Values of lattice parameter a and elastic constant C11 in a set of crystals of the Cu3Au type

We calculated the lattice parameter a and elastic constant C11 of 13 crystals of the Cu3Au type with PET-MAD-S 1.6, using UPET 0.3.1, and list them in the following table.

```
crystal  a (Å)  C11 (GPa)
AlCu3     3.65        163
Cu3Pt     3.69        233
AlPt3     3.90        302
AgPt3     3.97        239
CdPt3     4.01        225
LuPd3     4.05        185
LaPd3     4.20        162
ZrCd3     4.38         79
ZrHg3     4.42         76
YSn3      4.70         60
LaBi3     4.99         54
SrBi3     5.05         51
La3Mg     5.09         12
```

A larger lattice parameter a mostly goes with a lower elastic constant C11, though not in every case. Compared with AlCu3, AgPt3 has a larger lattice parameter a (3.97 Å versus 3.65 Å) and yet a higher elastic constant C11 (239 GPa versus 163 GPa).